# Computed work function, density of states near the Fermi level and surface energy of films with (110) faces

We run PBEsol calculations in Quantum ESPRESSO on 8 films with (110) faces and collect their work function, density of states near the Fermi level and surface energy in the table below.

```json
[
  {"crystal": "TaVRu2(110)", "crystal structure": "P4/mmm", "film": "4.1 Å", "work function (eV)": 4.56, "DOS within 0.2 eV of the Fermi level (states/eV per atom)": 1.25, "surface energy (J/m²)": 2.847},
  {"crystal": "MnCo(110)", "crystal structure": "CsCl type", "film": "4.0 Å", "work function (eV)": 4.80, "DOS within 0.2 eV of the Fermi level (states/eV per atom)": 1.61, "surface energy (J/m²)": 2.803},
  {"crystal": "MnNi(110)", "crystal structure": "CsCl type", "film": "4.1 Å", "work function (eV)": 4.55, "DOS within 0.2 eV of the Fermi level (states/eV per atom)": 0.65, "surface energy (J/m²)": 2.038},
  {"crystal": "NiH(110)", "crystal structure": "rock salt", "film": "6.5 Å", "work function (eV)": 4.54, "DOS within 0.2 eV of the Fermi level (states/eV per atom)": 0.66, "surface energy (J/m²)": 2.010},
  {"crystal": "AlPt(110)", "crystal structure": "P2_13", "film": "6.9 Å", "work function (eV)": 4.63, "DOS within 0.2 eV of the Fermi level (states/eV per atom)": 0.46, "surface energy (J/m²)": 1.981},
  {"crystal": "Al2CoAg(110)", "crystal structure": "P4/mmm", "film": "6.0 Å", "work function (eV)": 4.80, "DOS within 0.2 eV of the Fermi level (states/eV per atom)": 0.70, "surface energy (J/m²)": 1.665},
  {"crystal": "CuAu(110)", "crystal structure": "P4/mmm", "film": "4.0 Å", "work function (eV)": 5.10, "DOS within 0.2 eV of the Fermi level (states/eV per atom)": 0.30, "surface energy (J/m²)": 1.441},
  {"crystal": "NaInPtPb(110)", "crystal structure": "F-43m", "film": "9.7 Å", "work function (eV)": 3.08, "DOS within 0.2 eV of the Fermi level (states/eV per atom)": 0.33, "surface energy (J/m²)": 0.225}
]
```

If we scan the surface energy column, TaVRu2(110) comes out on top and NaInPtPb(110) ends up at the bottom. The table shows a clear tendency. Crystals whose density of states near the Fermi level is higher mostly have a surface energy that is higher too. Compare Al2CoAg(110) with MnNi(110). With 0.70 states/eV per atom against 0.65 states/eV per atom, Al2CoAg(110) has the higher density of states near the Fermi level, yet its surface energy of 1.665 J/m² comes out lower than the 2.038 J/m² we find for MnNi(110).